Using LAMMPS with EAM, the volume per atom and density were calculated for 12 crystals that contain tungsten, and the table below gives the values. The mean atomic mass follows from the chemical formula alone and is not a result of the calculations.

| crystal | structure | mean atomic mass (u) | volume per atom (Å³) | density (g/cm³) |
|---|---|---|---|---|
| Co6WMo | P-6m2 | 79.2 | 12.170 | 10.8 |
| TiW | R3 | 115.9 | 17.311 | 11.1 |
| Ti2W3 | I4/mmm | 129.5 | 16.486 | 13.0 |
| W3Mo4 | Fmmm | 133.6 | 15.749 | 14.1 |
| TiW2 | Cmmm | 138.5 | 16.434 | 14.0 |
| WMo | P2/m | 139.9 | 15.799 | 14.7 |
| AlW3 | Immm | 144.6 | 16.506 | 14.5 |
| W3Mo | P2/m | 161.9 | 15.872 | 16.9 |
| W4Mo | I4/m | 166.3 | 15.875 | 17.4 |
| W5Mo | Cmmm | 169.2 | 15.872 | 17.7 |
| Ta7W | Im-3m | 181.3 | 17.666 | 17.0 |
| Au4W | I4/m | 194.3 | 17.369 | 18.6 |

In most cases, a crystal with a higher density also has a higher mean atomic mass. For W3Mo4 and TiW2 the tendency does not hold. With 14.1 g/cm³, the density of W3Mo4 is higher than the 14.0 g/cm³ of TiW2, yet its mean atomic mass, 133.6 u, is lower than 138.5 u. With 18.6 g/cm³, Au4W shows the highest density of the set, whereas Co6WMo, at 10.8 g/cm³, shows the lowest density.